Results for crystals that contain sulfur: volume per atom, density and band gap

Listed below are the volume per atom, density and band gap of 18 crystals that contain sulfur. The numbers come from calculations with r2SCAN as the method and the unnamed code as the code. The mean atomic mass in the table is not a calculated result but follows directly from the formula.

```
crystal       structure  volume per atom (Å³)  density (g/cm³)  mean atomic mass (u)  band gap (eV)
Lu3Sb2S           P-3m1                24.979             8.87                   133            0.0
Hg3SnS4            Cmmm                21.541             8.18                   106            0.0
Sn3PbSe3S        P4/mmm                27.118             6.37                   104            0.0
Eu2TeS           P4/mmm                30.651             6.28                   116            0.0
Ag10SbPS8            Cm                20.802             5.94                    74            1.1
CsLuS2             R-3m                27.811             5.55                    93            2.4
In2CS               R3m                20.952             5.42                    68            0.0
CdAg2GeSe2S2       Fmm2                24.663             5.24                    78            0.5
Sn4TeSeS6           R3m                25.455             4.75                    73            0.6
NbCu3S4           I-42m                18.681             4.58                    51            0.5
VAgS3               R3c                18.929             4.47                    51            0.2
GeS             WC type                19.794             4.39                    52            0.0
Ba4NbSbS8          C2/m                27.864             4.34                    73            0.0
BaHgS2             R-3m                39.034             4.28                   101            2.7
GaCuS2             R-3m                19.247             4.26                    49            0.8
Y2NiSiS6         P4/mmm                18.488             4.10                    46            0.0
Ti2CuS4          spinel                17.729             3.85                    41            0.0
MgZn2S3            Pmm2                20.576             3.38                    42            3.0
```

The mean atomic mass and the density move mostly in the same direction: a higher mean atomic mass usually goes with a higher density. The mean atomic mass of BaHgS2 is higher than that of In2CS, 101 u compared with 68 u, and still its density is lower: 4.28 g/cm³ for BaHgS2, 5.42 g/cm³ for In2CS. Comparing BaHgS2 with In2CS, the mean atomic mass is larger for BaHgS2, but the volume per atom is larger as well, 39.034 Å³ against 20.952 Å³. This is why BaHgS2 is the less dense crystal. The tendency is broken by Ba4NbSbS8 and NbCu3S4 as well. Here the higher mean atomic mass belongs to Ba4NbSbS8, 73 u as opposed to 51 u, whereas the density is lower for Ba4NbSbS8 (4.34 g/cm³) than for NbCu3S4 (4.58 g/cm³). Density is the mean atomic mass divided by the volume per atom. For Ba4NbSbS8 the heavier atoms are outweighed by the larger volume, 27.864 Å³ compared with 18.681 Å³ for NbCu3S4, so Ba4NbSbS8 ends up less dense. In the density column, the top value is found for Lu3Sb2S and the bottom value for MgZn2S3, 8.87 g/cm³ and 3.38 g/cm³ respectively. A mean density of 6.43 g/cm³ is found for the 3 crystals that contain tin, compared with 5.00 g/cm³ for all others.